### Computed ionisation energy, electron affinity, surface energy and band gap in films with (10-10) faces

The values in this table were calculated, not taken from elsewhere: ionisation energy, electron affinity, surface energy and band gap for 13 films with (10-10) faces, from PBE runs in SIESTA.

| crystal | crystal structure | film | ionisation energy (eV) | electron affinity (eV) | surface energy (J/m²) | band gap (eV) |
|---|---|---|---|---|---|---|
| Cd6TeSe2S3(10-10) | P31m | 13.0 Å | 5.587 | 4.16 | 0.291 | 1.429 |
| MgZnO2(10-10) | R-3m | 4.4 Å | 3.766 | 2.66 | 2.103 | 1.103 |
| Sc2AlN3(10-10) | P-3m1 | 5.4 Å | 4.754 | 2.93 | 2.584 | 1.827 |
| Al5GaN6(10-10) | P31m | 4.7 Å | 5.378 | 3.44 | 2.476 | 1.942 |
| GaSb(10-10) | wurtzite | 11.4 Å | 4.386 | 3.89 | 0.396 | 0.498 |
| HgTe(10-10) | P3_121 | 6.8 Å | 4.707 | 3.83 | 0.258 | 0.877 |
| Pb3Te2S(10-10) | P-3m1 | 11.7 Å | 4.395 | 3.99 | 0.393 | 0.410 |
| AlSb(10-10) | wurtzite | 15.2 Å | 4.655 | 3.61 | 0.510 | 1.040 |
| MgZrN2(10-10) | R-3m | 3.7 Å | 3.456 | 2.77 | 2.156 | 0.683 |
| GaN(10-10) | wurtzite | 5.5 Å | 5.710 | 3.88 | 1.477 | 1.827 |
| AlN(10-10) | wurtzite | 10.8 Å | 5.601 | 2.90 | 2.342 | 2.701 |
| HfC(10-10) | P6_3mc | 9.8 Å | 3.018 | 2.83 | 2.023 | 0.191 |
| ZrHfC2(10-10) | R-3m | 3.8 Å | 3.311 | 2.93 | 2.834 | 0.377 |

In terms of electron affinity, Cd6TeSe2S3(10-10) was at the top with 4.16 eV and MgZnO2(10-10) at the bottom with 2.66 eV. There was a general tendency for a higher surface energy to go with a smaller electron affinity.

ZrHfC2(10-10) and MgZnO2(10-10) did not fit this. The surface energy of ZrHfC2(10-10) was higher (2.834 J/m² against 2.103 J/m²), but its electron affinity was larger, 2.93 eV against 2.66 eV. Averaged over the 3 crystals that contain tellurium, the electron affinity was 3.99 eV. For the others the mean was 3.18 eV.